## Computed density of states near the Fermi level and defect formation energy of point defects in crystals that contain indium

For 14 point defects in crystals that contain indium, the density of states near the Fermi level and defect formation energy were calculated with r2SCAN using GPAW, and the results are collected in the table.

```
crystal     crystal structure                                              defect  DOS within 0.4 eV of the Fermi level (states/eV per atom)  defect formation energy (eV)
Al3InC3                 P-6m2           C vacancy (4-fold site), cell of 27 atoms                                                       0.16                          -1.0
In2TeSe                  R-3m                 Se-on-Te antisite, cell of 28 atoms                                                       0.46                          -0.3
In3AsPN                  P3m1                         N vacancy, cell of 23 atoms                                                       0.18                           0.2
LiIn                CsCl type                 In-on-Li antisite, cell of 32 atoms                                                       0.29                           0.4
Li2InAg                 F-43m                        Ag vacancy, cell of 31 atoms                                                       0.32                           1.2
AlInSbAs                  R3m                        As vacancy, cell of 27 atoms                                                       0.35                           1.2
GaIn2Te3                 Immm                 Te-on-In antisite, cell of 30 atoms                                                       0.38                           1.2
InBP2                     R3m     B-on-P antisite (4-fold site), cell of 28 atoms                                                       0.15                           1.3
Ga2InBi2Sb               P3m1                 Bi-on-In antisite, cell of 24 atoms                                                       0.14                           1.4
Y3InP4                  Pm-3m  P vacancy (next to 2 In and 4 Y), cell of 31 atoms                                                       0.21                           2.0
In2GeTe4                    –                 In vacancy, sheet, cell of 27 atoms                                                       0.37                           2.4
Al2InPN2                 P3m1                         P vacancy, cell of 23 atoms                                                       0.12                           2.6
LuInAu2               Heusler                        Lu vacancy, cell of 31 atoms                                                       0.38                           2.9
Hf2InC               P6_3/mmc                        In vacancy, cell of 31 atoms                                                       0.35                           3.1
```

In this table, the density of states near the Fermi level and the defect formation energy showed no clear relation. The highest defect formation energy in the table was found for the In vacancy in Hf2InC (3.1 eV), the lowest defect formation energy for the C vacancy in Al3InC3 (-1.0 eV).

Each defect was neutral, and its energy was calculated for exchange of atoms with the pure elements.